Crystals of three elements: calculated density of states near the Fermi level, degree of spin polarisation near the Fermi level and maximum atomic spin moment

Listed below are density of states near the Fermi level, degree of spin polarisation near the Fermi level and maximum atomic spin moment for 8 crystals of three elements. None of the values is measured, since all come from WC calculations in FLEUR. The geometries used here come from an earlier relaxation with PBEsol.

```
crystal,DOS within 0.2 eV of the Fermi level (states/eV per atom),degree of spin polarisation (%),max. spin moment of an atom (μB)
MnFe2Ni3 (P2/m),1.015,25,2.4
Al2CoNi (P2/m),0.716,31,0.6
CoPd3Ge2 (Amm2),0.907,51,1.4
Co3Ni3Pt2 (P4mm),1.153,57,1.8
Fe2CoPd3 (Amm2),0.985,72,2.9
EuAl2Si2 (P-3m1),1.089,85,6.7
CePdAs (P6_3/mmc),2.130,90,0.8
Li2CrSe2 (P-4m2),0.413,100,3.4
```

Across the table, the density of states near the Fermi level is highest for CePdAs and lowest for Li2CrSe2. The two values are 2.130 states/eV per atom and 0.413 states/eV per atom. The table shows no clear relation between the density of states near the Fermi level and the degree of spin polarisation near the Fermi level. Crystals that contain palladium number 3 in this table. Their mean density of states near the Fermi level is 1.341 states/eV per atom, compared with 0.877 states/eV per atom for the others.